## Distance to the site's neighbours and change in volume per atom across a set of point defects in crystals that contain gallium

Calculated with SevenNet-0 in SevenNet, the distance to the site's neighbours and change in volume per atom of 11 point defects in crystals that contain gallium are collected in the table below.

\begin{tabular}{lrrrr}
\hline
crystal & crystal structure & defect & mean distance to neighbours (Å) & change in volume (\%) \\
\hline
Al2Ga4AsP5 & Cm & 25\% Sn & 2.56 & 3.7 \\
Ga2In2SeS3 & Pm & Cd-doped, cell of 32 atoms & 2.65 & 2.0 \\
AlGaAsN & P3m1 & Cd-doped, −1\% biaxial strain in the (0001) plane, cell of 36 atoms & 2.32 & 1.8 \\
GaInO3 & P6\_3/mmc & 25\% Ge & 2.14 & -1.5 \\
Ga5In2P7 & Imm2 & 20\% Hg & 2.56 & 3.4 \\
Ga2InAs2P & P3m1 & Pb-doped, cell of 24 atoms & 2.72 & 2.0 \\
AlGaIn2As4 & R3m & Pb-doped, cell of 32 atoms & 2.77 & 2.6 \\
InGaZnO4 & R3m & Al-doped, cell of 49 atoms & 1.83 & -0.2 \\
Sr6GaN5 & P6\_3/mcm & C-doped, cell of 24 atoms & 1.94 & 0.7 \\
GaAlN2 & P3m1 & O-doped, cell of 36 atoms & 2.03 & 0.8 \\
Al2GaIn5N8 & Cm & 20\% Ge & 2.00 & -3.4 \\
\hline
\end{tabular}

At 3.7 %, the change in volume per atom of Al2Ga4AsP5 with 25% Sn is the largest in the set. That of Al2GaIn5N8 with 20% Ge, -3.4 %, is the smallest. In general, a larger change in volume per atom goes with a larger distance to the site's neighbours in this table.

An exception is Al2Ga4AsP5 with 25% Sn against Pb-doped Ga2InAs2P: Al2Ga4AsP5 with 25% Sn has the larger change in volume per atom of the two (3.7 % against 2.0 %), yet its distance to the site's neighbours of 2.56 Å is smaller than that of Pb-doped Ga2InAs2P (2.72 Å). Another exception is Al-doped InGaZnO4 compared with Al2GaIn5N8 with 20% Ge. Although the change in volume per atom of Al-doped InGaZnO4 is larger (-0.2 % versus -3.4 %), its distance to the site's neighbours (1.83 Å) is smaller than that of Al2GaIn5N8 with 20% Ge (2.00 Å). Of the entries, 3 contain phosphorus, and their mean change in volume per atom is 3.0 %, compared with 0.4 % for the remaining crystals.